## Calculated lattice parameter a, Poisson's ratio, band gap and density for crystals of space group P-43m that contain sulfur

PBEsol calculations in Quantum ESPRESSO 7.5 supplied the lattice parameter a, Poisson's ratio, band gap and density of the 9 crystals of space group P-43m that contain sulfur in the following table.

```
crystal  a (Å)  Poisson's ratio  band gap (eV)  density (g/cm³)
Hg4SeS3  5.947           0.3794           0.00             7.72
Hg4TeS3  6.048           0.3872           0.00             7.70
Cd4SeS3  5.897           0.3697           0.81             5.06
ZnCd3S4  5.710           0.3577           1.18             4.73
Be4Te3S  5.419           0.2242           1.65             4.71
Zn4SeS3  5.425           0.3129           1.79             4.54
NbAg3S4  5.935           0.2895           1.66             4.33
Be4TeS3  5.037           0.2232           1.60             3.38
Li3NbS4  6.014           0.2595           2.79             1.85
```

No crystal in the table exceeds Hg4TeS3 in Poisson's ratio (0.3872), and none falls below Be4TeS3 (0.2232). The density and the Poisson's ratio broadly go together: crystals whose density is higher mostly have a higher Poisson's ratio. An exception is Be4Te3S: its density is higher than that of NbAg3S4 (4.71 g/cm³ against 4.33 g/cm³), yet its Poisson's ratio is lower (0.2242 against 0.2895).